**Crystals of space group R3m compared by elastic constant C33, elastic constant C44 and effective electron mass**

With LDA in CP2K, we calculate the elastic constant C33, elastic constant C44 and effective electron mass of 7 crystals of space group R3m and list them below.

| crystal | C33 (GPa) | C44 (GPa) | electron mass (mₑ) |
|---|---|---|---|
| Ga2PBr | 35.99 | 5.62 | 0.4 |
| MgHgS2 | 88.77 | 14.22 | 0.1 |
| ZnCdTe2 | 88.62 | 17.18 | 0.1 |
| AsPTe2Se | 46.67 | 21.18 | 0.1 |
| ScAlSb2O6 | 177.10 | 24.52 | 0.5 |
| AlBSbAs | 199.43 | 48.22 | 0.3 |
| GaAlN2 | 442.62 | 51.43 | 0.2 |

Where the elastic constant C33 is higher, the elastic constant C44 tends to be higher too. The tendency fails for MgHgS2 against AsPTe2Se: the elastic constant C33 of MgHgS2 is higher (88.77 GPa versus 46.67 GPa), and still its elastic constant C44 is lower (14.22 GPa versus 21.18 GPa).

The mean elastic constant C33 comes to 273.05 GPa for the 3 crystals that contain aluminium, against 65.01 GPa for the rest. We find the highest elastic constant C33 for GaAlN2, at 442.62 GPa, and the lowest elastic constant C33 for Ga2PBr, at 35.99 GPa.